# Crystals that contain hafnium: calculated effective electron mass, volume per atom and minimum direct gap

In the table, calculated values of the effective electron mass, volume per atom and minimum direct gap are given for 10 crystals that contain hafnium. The calculations were performed with VASP at the r2SCAN level. Unlike the other quantities, the mean atomic mass follows from the composition alone and was not obtained from the calculations.

| crystal | mean atomic mass (u) | electron mass (mₑ) | volume per atom (Å³) | minimum direct gap (eV) |
|---|---|---|---|---|
| HfTiS4 (P-4m2) | 59 | 0.2 | 19.34 | 0.59 |
| Hf5GeN8 (R-3m) | 77 | 0.3 | 12.66 | 1.26 |
| Hf2Si3C5 (P3m1) | 50 | 0.7 | 12.52 | 1.67 |
| Mg2HfTiO6 (Fm-3m) | 37 | 0.3 | 12.08 | 1.92 |
| MgSc2HfO6 (Imm2) | 39 | 0.9 | 11.94 | 3.58 |
| BaCaZrHfO6 (F-43m) | 54 | 0.5 | 14.20 | 3.98 |
| ZrHf3O8 (R-3m) | 63 | 1.3 | 10.72 | 4.20 |
| Y4HfGe3O14 (R-3m) | 44 | 0.5 | 11.56 | 4.39 |
| ZrHfGe2O8 (Cm) | 45 | 0.5 | 12.87 | 4.48 |
| Zr3HfO8 (P-4m2) | 48 | 0.9 | 11.21 | 4.69 |

Crystals with a larger volume per atom tend to have a smaller effective electron mass. BaCaZrHfO6 goes against this: its volume per atom is larger than that of Mg2HfTiO6 (14.20 Å³ against 12.08 Å³), yet its effective electron mass is larger (0.5 mₑ against 0.3 mₑ). The extremes of the volume per atom are given by HfTiS4 with 19.34 Å³ at the upper end and by ZrHf3O8 with 10.72 Å³ at the lower end. Although Mg2HfTiO6 and MgSc2HfO6 have almost equal volumes per atom (12.08 Å³ and 11.94 Å³), a clear difference in the effective electron mass is found, with 0.3 mₑ against 0.9 mₑ. Averaged over the 7 crystals that contain oxygen, the volume per atom is 12.08 Å³. For the remaining crystals, the average is 14.84 Å³.